Calculated lattice parameter a and minimum direct gap of crystals of space group I4/mcm that contain chlorine

Calculations with PBEsol in VASP supply the lattice parameter a and minimum direct gap of the 8 crystals of space group I4/mcm that contain chlorine gathered in the following table.

```
crystal   a (Å)  minimum direct gap (eV)
Rb3ZnCl5   8.73                     4.29
Cs3CdCl5   9.08                     3.55
CsPbCl3    7.77                     2.07
Cs3MgCl5   9.10                     4.51
Na3ZnCl5   7.63                     3.71
K3ZnCl5    8.40                     4.31
Cs3ZnCl5   9.13                     4.38
ZnTl3Cl5   8.21                     3.08
```

With 9.13 Å, Cs3ZnCl5 has the largest lattice parameter a in the table, and Na3ZnCl5 has the smallest, at 7.63 Å. In general, a larger minimum direct gap goes together with a larger lattice parameter a, though not in every case.

Against this tendency, Na3ZnCl5 has a larger minimum direct gap than ZnTl3Cl5 (3.71 eV against 3.08 eV) but a smaller lattice parameter a (7.63 Å against 8.21 Å). A further exception is found for K3ZnCl5 and Cs3CdCl5. K3ZnCl5 has the larger minimum direct gap (4.31 eV against 3.55 eV), yet its lattice parameter a of 8.40 Å is smaller than the 9.08 Å of Cs3CdCl5.